The values below are calculated with SevenNet-0 in SevenNet and cover the elastic constant C33 and mean nearest-neighbour distance of 10 crystals of space group P-4m2 that contain molybdenum.

```
crystal	C33 (GPa)	mean nearest-neighbour distance (Å)
AlPtMo6	435.8	2.5658
VAl2Mo5	284.8	2.5387
Al2RuMo5	398.3	2.5417
Zr2HfMoO8	239.7	2.1103
TaCo3Ru3Mo	243.8	2.6419
Al2WMo5	427.9	2.5588
Ca2FeMoSi2	32.7	2.6207
La2FeMoSi2	75.1	2.6563
MoSiC2	222.6	1.9271
Co3Rh3WMo	264.0	2.6294
```

Across the table, the elastic constant C33 does not follow the mean nearest-neighbour distance in any clear way. TaCo3Ru3Mo and La2FeMoSi2 have nearly the same mean nearest-neighbour distance (2.6419 Å and 2.6563 Å), but their elastic constant C33 differs clearly (243.8 GPa against 75.1 GPa). AlPtMo6 has the highest elastic constant C33 in the table (435.8 GPa), and Ca2FeMoSi2 has the lowest elastic constant C33 (32.7 GPa).